### Worked example: maximum atomic spin moment and band gap of crystals that contain oxygen

Using FLEUR MaX-R8.1 at the LDA (VWN) level, we computed the maximum atomic spin moment and band gap of 6 crystals that contain oxygen. The table collects these results. Each crystal structure was first relaxed with rev-vdW-DF2, and the calculations started from these geometries.

| crystal | structure | max. spin moment of an atom (μB) | band gap (eV) |
|---|---|---|---|
| CrClO | P2/c | 2.5 | 1.0 |
| CrAlCl2O2 | Pmm2 | 2.6 | 0.8 |
| CrClO | Pmmn | 2.6 | 0.3 |
| CdFeO2 | P4/mmm | 2.8 | 0.0 |
| V2Ge2O5 | P-3m1 | 1.0 | 0.0 |
| NiO | rock salt | 0.0 | 0.0 |

For these crystals, the maximum atomic spin moment and the band gap appear to vary independently of each other. Among the crystals that contain chlorine, 3 in number, the maximum atomic spin moment averages 2.6 μB. The other crystals average 1.3 μB. Of the crystals in the table, CdFeO2 has the largest maximum atomic spin moment, 2.8 μB, and NiO has the smallest, 0.0 μB.